# Mean nearest-neighbour distance and bulk modulus of elemental crystals

The table below lists the mean nearest-neighbour distance and bulk modulus of 7 elemental crystals, all calculated with LDA in CP2K.

```
crystal  structure  mean nearest-neighbour distance (Å)  bulk modulus (GPa)
Te          P4/mmm                                3.143                  60
Sb             bcc                                3.233                  69
Al        P6_3/mmc                                2.790                  83
Al          I4/mmm                                2.635                  83
As             bcc                                2.852                  98
C             R-3m                                1.412                 164
Mn             fcc                                2.425                 347
```

Of all the crystals listed, Sb has the largest mean nearest-neighbour distance (3.233 Å) and C the smallest (1.412 Å). If we compare the mean nearest-neighbour distance with the bulk modulus, the one generally rises as the other falls, though not in every case. As does not fit this tendency: its mean nearest-neighbour distance is larger than that of Al (I4/mmm) (2.852 Å against 2.635 Å), yet its bulk modulus is higher (98 GPa against 83 GPa).